The density, c/a ratio and shortest interatomic distance given here for 7 elemental crystals were calculated, with PBEsol as the method and the unnamed code as the code.

```
crystal  structure  density (g/cm³)    c/a  shortest distance (Å)
C         graphite             2.32  2.670                  1.419
B             R-3m             2.51  2.563                  1.667
Ge        P4_32_12             5.92  1.173                  2.483
Al        P6_3/mmc             2.76  3.311                  2.829
Sc          P6_222             3.15  2.513                  3.119
Zr             hcp             6.74  1.607                  3.153
Gd             hcp             8.33  1.597                  3.517
```

As a rule, the shortest interatomic distance tends to be larger where the density is higher. Compare Ge and Al: Ge has a higher density, 5.92 g/cm³ against 2.76 g/cm³, and still its shortest interatomic distance of 2.483 Å is smaller than the 2.829 Å of Al. At the top of the range in density sits Gd with 8.33 g/cm³, and at the bottom C with 2.32 g/cm³.